## Calculated volume per atom, formation energy, density and effective electron mass of crystals that contain aluminium

Listed below are the volume per atom, formation energy, density and effective electron mass of 8 crystals that contain aluminium. All values were calculated with OFR2 in VASP 6.6.1.

```
crystal,structure,volume per atom (Å³),formation energy (eV/atom),density (g/cm³),electron mass (mₑ)
TiAlAu,half-Heusler,18.343,-0.497,8.20,0.72
AlGaAu2S4,I-4,20.718,-0.534,6.20,0.11
Al2GaCd3As3Se3,Cm,25.046,-0.558,5.10,0.09
HfAlAu,half-Heusler,19.935,-0.583,11.17,0.39
ZrAlAu,half-Heusler,20.406,-0.636,8.55,0.40
LuAl2BiO6,P4/mmm,10.168,-2.635,8.72,0.41
Ba2TaAlO6,Fm-3m,12.542,-3.153,7.66,0.89
LuYAl2O6,P4/mmm,9.847,-3.256,6.98,0.46
```

In general, the effective electron mass is smaller for crystals whose volume per atom is larger. Compared with LuAl2BiO6, TiAlAu has the larger volume per atom (18.343 Å³ against 10.168 Å³), yet its effective electron mass is larger, at 0.72 mₑ against 0.41 mₑ. Of all entries, Ba2TaAlO6 has the largest effective electron mass and Al2GaCd3As3Se3 the smallest effective electron mass, with 0.89 mₑ and 0.09 mₑ. Crystals that contain oxygen (3 in the table) average 0.59 mₑ in effective electron mass, the others 0.34 mₑ. Going down the group in TiAlAu 0.72 mₑ, ZrAlAu 0.40 mₑ, HfAlAu 0.39 mₑ, with only one element replaced, the effective electron mass decreases throughout. Calculations of this kind do not establish that each of these crystals can be prepared, and some are purely hypothetical.